A table of Young's modulus, Debye temperature, elastic constant C11 and minimum optical phonon frequency for crystals that contain gold

This table gathers Young's modulus, Debye temperature, elastic constant C11 and minimum optical phonon frequency for 15 crystals that contain gold. All of them came from PET-MAD-S 1.6 calculations run in UPET.

```
crystal,structure,Young's modulus (GPa),elastic Debye temperature (K),C11 (GPa),min. optical phonon at Γ (cm⁻¹)
Al2Au,antifluorite,102.8,286,134.7,213
Al2CuAu,P3m1,92.9,270,127.4,78
In5AuS8,F-43m,59.2,238,88.3,38
Cu2AgAu,I4/mmm,100.8,238,177.6,92
MgAuSb,half-Heusler,76.2,219,95.9,127
InAuPtSn,P3m1,74.1,181,112.3,68
InAu2Sb,P-6m2,67.9,174,115.4,58
LiAu4,R-3m,64.7,160,161.1,25
AuSn2Bi,P-3m1,50.0,152,85.2,34
ZrCdAu6Se6,R3,38.7,149,44.7,28
In2AuSn2Sb,R3m,38.2,147,64.6,32
In2Au,antifluorite,42.1,145,79.6,108
AgAuSn,R3m,43.3,143,79.0,61
Ag2AuSb,P-3m1,26.6,114,95.0,17
InAgAu,half-Heusler,7.5,60,80.9,106
```

Broadly, the crystals with the higher elastic constants C11 were also those with the higher Young's moduli. The tendency did not hold for Ag2AuSb and AgAuSn. Although Ag2AuSb had the higher elastic constant C11, 95.0 GPa against 79.0 GPa, its Young's modulus was lower (26.6 GPa against 43.3 GPa). The elastic constant C11 hardly separated MgAuSb from Ag2AuSb (95.9 GPa against 95.0 GPa). The Young's modulus did, at 76.2 GPa against 26.6 GPa. It should be kept in mind that such calculations could not settle whether all of these crystals were makeable, as some existed only on paper.